# Crystals that contain oxygen: effective electron mass and band gap

For 7 crystals that contain oxygen, the effective electron mass and band gap were computed at the LAK level in VASP and are listed here. The structures used here had been relaxed beforehand with PBEsol. Unlike the other columns, the mean atomic mass followed directly from the formula.

\begin{tabular}{lrrr}
\hline
crystal & electron mass (mₑ) & mean atomic mass (u) & band gap (eV) \\
\hline
ScAlO3 (R3c) & 3.2 & 24 & 5.5 \\
InCuW2O8 (P2) & 2.2 & 56 & 0.8 \\
TiWO5 (Pmc2\_1) & 1.0 & 45 & 2.8 \\
Cs6Cl4O (R-3c) & 0.4 & 87 & 2.3 \\
AlGaIn2O6 (R3) & 0.3 & 42 & 3.1 \\
ZnSn2O5 (Cmcm) & 0.2 & 48 & 1.7 \\
Mg2ZnCd3O6 (Cm) & 0.2 & 46 & 1.3 \\
\hline
\end{tabular}

There was a general trend in the table for the band gap to be smaller when the mean atomic mass was higher. Cs6Cl4O and Mg2ZnCd3O6 went against the tendency. The mean atomic mass was higher for Cs6Cl4O (87 u) than for Mg2ZnCd3O6 (46 u), while the band gap of Cs6Cl4O (2.3 eV) was larger than that of Mg2ZnCd3O6 (1.3 eV).